We ran PET-OMat-S calculations in UPET 0.3.1 on 12 crystals of three elements, and what you see in the table are the resulting elastic constant C12 and Young's modulus.

```
crystal,structure,C12 (GPa),Young's modulus (GPa)
ZnRu2Sn,P4/mmm,136,194.4
Ga2CS,P3m1,53,122.0
Sn5Te3Se2,R-3m,21,52.6
Mn2TeS,P3m1,25,26.8
KOs2S6,Fd-3m,36,69.5
Ta2Al5Rh,P4/mmm,139,165.6
TaAlCu2,P4/mmm,122,169.3
Al2Cu2Ag,R-3m,99,101.5
Cs6AsP,P-6m2,8,9.2
Co2RuSi6,P-3m1,104,141.7
GaIn5P6,P31m,42,85.7
Al6As5P,P3m1,43,102.6
```

The Young's modulus spans from 9.2 GPa for Cs6AsP up to 194.4 GPa for ZnRu2Sn. If you sort by elastic constant C12, you'll see that the Young's modulus mostly goes up along with it, so a higher elastic constant C12 tends to come with a higher Young's modulus. Against the trend, Mn2TeS has a higher elastic constant C12 than Sn5Te3Se2, 25 GPa against 21 GPa, and a Young's modulus that is lower, 26.8 GPa against 52.6 GPa. Averaged over the 3 crystals that contain phosphorus, the Young's modulus is 65.8 GPa, while the others come to 115.9 GPa.